Computed band gaps for a set of crystals that contain sulfur

Values of band gaps are given for 9 crystals that contain sulfur. They were obtained from rSCAN calculations run in GPAW. The atomic positions and cell shapes come from an earlier relaxation with r2SCAN. The column of mean atomic mass is obtained directly from the composition. These results do not establish that every crystal listed can be made. Some of the crystals exist only on paper.

| crystal | mean atomic mass (u) | band gap (eV) |
|---|---|---|
| AgGaS2 (I-42d) | 60 | 1.535 |
| NaAg3Ge2S6 (P1) | 57 | 1.324 |
| Cd3TeSeS (P3m1) | 96 | 0.000 |
| Ta3WS8 (Cmmm) | 82 | 0.000 |
| Ge2SeS (R-3m) | 64 | 0.000 |
| Zn2SeS (P-6m2) | 60 | 0.247 |
| InS (CsCl type) | 73 | 0.000 |
| Cd6TeSe3S2 (Pm) | 92 | 0.763 |
| ScCuSeS (Pmm2) | 55 | 1.342 |

Crystals with a higher mean atomic mass tend to have a smaller band gap. A deviation: Cd6TeSe3S2 has mean atomic mass 92 u and band gap 0.763 eV, while Ge2SeS has mean atomic mass 64 u and band gap 0.000 eV. Although the mean atomic mass of Cd6TeSe3S2 is higher, its band gap is larger.